Listed below are 18 crystals that contain lead together with their density of states near the Fermi level, density and volume per atom. These values were obtained from WC calculations in SIESTA. The values of mean atomic mass were taken from the formulas and are not outputs of the calculations.

```
crystal                    DOS within 0.2 eV of the Fermi level (states/eV per atom)  mean atomic mass (u)  density (g/cm³)  volume per atom (Å³)
Pb2SO (R-3m)                                                                   0.018                115.61            9.003                  21.3
Si4Pb (R3m)                                                                    0.146                 63.91            4.481                  23.7
Mg2PtPb (P6_3/mmc)                                                             0.204                112.72            8.987                  20.8
NbPb2SbO6 (P4/mmm)                                                             0.214                 72.51            8.423                  14.3
TiNbPb2O6 (P4/mmm)                                                             0.237                 65.12            8.481                  12.7
GePb2C (R3m)                                                                   0.261                124.76            8.097                  25.6
Hg2PbTeSe2 (Immm)                                                              0.261                148.99            9.374                  26.4
Zn2Pb (antifluorite)                                                           0.266                112.65            8.043                  23.3
Ge2Pb5C3 (P3m1)                                                                0.293                121.73            8.667                  23.3
BaNb2PbO6 (P4/mmm)                                                             0.295                 62.63            7.721                  13.5
TiCrPb2O6 (P4/mmm)                                                             0.299                 61.03            8.637                  11.7
TiVPb2O6 (P4/mmm)                                                              0.300                 60.92            8.549                  11.8
GePbC (P3m1)                                                                   0.323                 97.28            8.206                  19.7
TaRuGePbO6 (F-43m)                                                             0.363                 65.78            8.817                  12.4
SrPb (Cmcm)                                                                    0.415                147.41            6.897                  35.5
BaPbO3 (cubic perovskite)                                                      0.423                 78.51            8.077                  16.1
ZrTaPb2O6 (P4/mmm)                                                             0.430                 78.26            9.407                  13.8
RuPbO3 (R3m)                                                                   0.575                 71.25            9.572                  12.4
```

The data indicate that volume per atom and mean atomic mass tend to increase together. A larger volume per atom is mostly accompanied by a higher mean atomic mass. The tendency is not followed by Si4Pb and BaPbO3. Here Si4Pb has the larger volume per atom, 23.7 Å³ compared with 16.1 Å³, while its mean atomic mass of 63.91 u is lower than the value of 78.51 u for BaPbO3. A mean volume per atom of 14.0 Å³ is obtained for the 10 crystals that contain oxygen, against 24.8 Å³ for all others.